Table of films that contain phosphorus with their band gap and ionisation energy

For 16 films that contain phosphorus, the table gives the band gap and ionisation energy that PBEsol calculations in VASP yield.

<table>
<tr><th>crystal</th><th>crystal structure</th><th>film</th><th>band gap (eV)</th><th>ionisation energy (eV)</th></tr>
<tr><td>BaZn2P2(101)</td><td>I4/mmm</td><td>7.6 Å</td><td>0.647</td><td>4.596</td></tr>
<tr><td>Cd4SbPCl2(11-20)</td><td>–</td><td>9 Å, Sb at the surface</td><td>0.743</td><td>5.039</td></tr>
<tr><td>BeSnP2(110)</td><td>I-42d</td><td>5.7 Å</td><td>0.155</td><td>5.306</td></tr>
<tr><td>GaIn4As4P(11-20)</td><td>R3m</td><td>4.2 Å</td><td>1.548</td><td>5.207</td></tr>
<tr><td>AlGa2In3P6(100)</td><td>C2</td><td>18.0 Å</td><td>1.171</td><td>5.334</td></tr>
<tr><td>Ga2In2AsP2N(11-20)</td><td>–</td><td>8 Å, N at the surface</td><td>0.957</td><td>5.227</td></tr>
<tr><td>YPO4(100)</td><td>–</td><td>10 Å, O at the surface</td><td>4.986</td><td>7.313</td></tr>
<tr><td>AlIn4Sb2P3(010)</td><td>R3m</td><td>4.3 Å</td><td>1.569</td><td>5.235</td></tr>
<tr><td>Na3AlP2(001)</td><td>Ibam</td><td>4.5 Å</td><td>0.744</td><td>2.896</td></tr>
<tr><td>AlIn4AsP4(11-20)</td><td>R3m</td><td>6.2 Å</td><td>0.548</td><td>5.277</td></tr>
<tr><td>Zn7Al7P5S7N2(11-20)</td><td>–</td><td>13 Å, N at the surface</td><td>1.686</td><td>5.392</td></tr>
<tr><td>SbPO4(010)</td><td>P2_1/m</td><td>18.2 Å</td><td>3.578</td><td>6.795</td></tr>
<tr><td>Na3P(0001)</td><td>P6_3/mmc</td><td>17.5 Å</td><td>0.477</td><td>2.667</td></tr>
<tr><td>LiZn2CuP2(110)</td><td>–</td><td>8 Å, Cu at the surface</td><td>0.603</td><td>4.555</td></tr>
<tr><td>Al3In2As3P2(11-20)</td><td>R3m</td><td>8.1 Å</td><td>1.175</td><td>5.347</td></tr>
<tr><td>AlGaSbP(11-20)</td><td>R3m</td><td>4.2 Å</td><td>1.623</td><td>5.414</td></tr>
</table>

When we move to crystals whose ionisation energy is higher, the band gap mostly becomes larger too. BeSnP2(110) runs against this tendency: its ionisation energy is higher than that of Na3AlP2(001) (5.306 eV against 2.896 eV), yet its band gap is smaller (0.155 eV against 0.744 eV). AlGa2In3P6(100) and AlIn4Sb2P3(010) also break the tendency: AlGa2In3P6(100) has the higher ionisation energy, 5.334 eV against 5.235 eV, but its band gap of 1.171 eV is smaller than the 1.569 eV of AlIn4Sb2P3(010). The smallest band gap belongs to BeSnP2(110) (0.155 eV), the largest band gap to YPO4(100) (4.986 eV).